For 15 crystals of four elements I calculated elastic constant C33 and Young's modulus with PET-OMat-S. The runs were done in UPET 0.3.1, and the results are in the table.

| crystal | C33 (GPa) | Young's modulus (GPa) |
|---|---|---|
| Zn4Hg4SeS7 (P3m1) | 108.05 | 58 |
| AlIn2BAs4 (P3m1) | 140.82 | 72 |
| CaFeCoSb2 (I-4m2) | 106.21 | 75 |
| Zn5CdSeS5 (P3m1) | 123.70 | 75 |
| ZrHfV2H8 (R-3m) | 188.91 | 81 |
| Ga2InAsP2 (I-4m2) | 98.44 | 92 |
| Sc2V2CoCu (P4/mmm) | 150.96 | 109 |
| AlGa2AsP2 (P3m1) | 149.89 | 112 |
| Ti2MnPbO6 (R3) | 161.06 | 115 |
| Co2NiIrSi8 (R3m) | 226.31 | 130 |
| VNi2RuSi8 (P4/mmm) | 236.32 | 169 |
| TiTaAl2Co4 (P4/mmm) | 255.38 | 181 |
| NbCrRu4N6 (P-3m1) | 361.37 | 196 |
| Ta2NbCo8Mo (P3m1) | 339.07 | 256 |
| Cr2WMoN2 (P4mm) | 533.12 | 353 |

Of all entries, Cr2WMoN2 has the highest Young's modulus, at 353 GPa. Zn4Hg4SeS7 has the lowest, at 58 GPa. There is a positive tendency between Young's modulus and elastic constant C33. Where the Young's modulus is higher, the elastic constant C33 is mostly higher too.

Ga2InAsP2 goes against this: its Young's modulus is higher than that of AlIn2BAs4 (92 GPa against 72 GPa), yet its elastic constant C33 is lower (98.44 GPa against 140.82 GPa). AlGa2AsP2 and ZrHfV2H8 are another exception: AlGa2AsP2 has the higher Young's modulus (112 GPa against 81 GPa), yet its elastic constant C33 is lower (149.89 GPa against 188.91 GPa).